For 7 crystals of space group P6_3/mmc, the density of states near the Fermi level and Fermi velocity were computed at the PBEsol level with FLEUR. The values are given in the table. Prior to these calculations, the structures were relaxed with PBE. The mean atomic mass in the table was obtained directly from the formula and not from the calculations.

\begin{tabular}{lrrr}
\hline
crystal & DOS within 0.2 eV of the Fermi level (states/eV per atom) & mean atomic mass (u) & mean Fermi velocity (×10⁵ m/s) \\
\hline
Ag & 0.280 & 107.87 & 13.5 \\
Al & 0.412 & 26.98 & 13.0 \\
NbC & 0.467 & 52.46 & 5.8 \\
MnSi & 0.825 & 41.51 & 3.3 \\
TaGe & 0.838 & 126.79 & 3.9 \\
Co & 0.921 & 58.93 & 3.2 \\
WP & 0.964 & 107.41 & 4.0 \\
\hline
\end{tabular}

In general, a higher density of states near the Fermi level went together with a lower Fermi velocity, although not in every case. The comparison of WP with MnSi ran counter to this: a density of states near the Fermi level of 0.964 states/eV per atom against 0.825 states/eV per atom came with a Fermi velocity of 4.0 ×10⁵ m/s against 3.3 ×10⁵ m/s, so the Fermi velocity of WP was higher. The extremes of the density of states near the Fermi level were 0.964 states/eV per atom for WP and 0.280 states/eV per atom for Ag.